## Crystals with the bcc structure: volume per atom and Fermi velocity

For 6 crystals with the bcc structure, the volume per atom and Fermi velocity below were computed with rVV10 using Quantum ESPRESSO 7.5.

<table>
<tr><th>crystal</th><th>volume per atom (Å³)</th><th>mean Fermi velocity (×10⁵ m/s)</th></tr>
<tr><td>Au</td><td>18.5</td><td>13.546</td></tr>
<tr><td>Pb</td><td>32.3</td><td>12.354</td></tr>
<tr><td>Na</td><td>35.3</td><td>10.683</td></tr>
<tr><td>Li</td><td>19.9</td><td>8.339</td></tr>
<tr><td>W</td><td>16.4</td><td>7.826</td></tr>
<tr><td>Sc</td><td>24.4</td><td>2.282</td></tr>
</table>

These data show no clear trend of Fermi velocity with volume per atom. At the extremes of volume per atom stand Na with 35.3 Å³ and W with 16.4 Å³.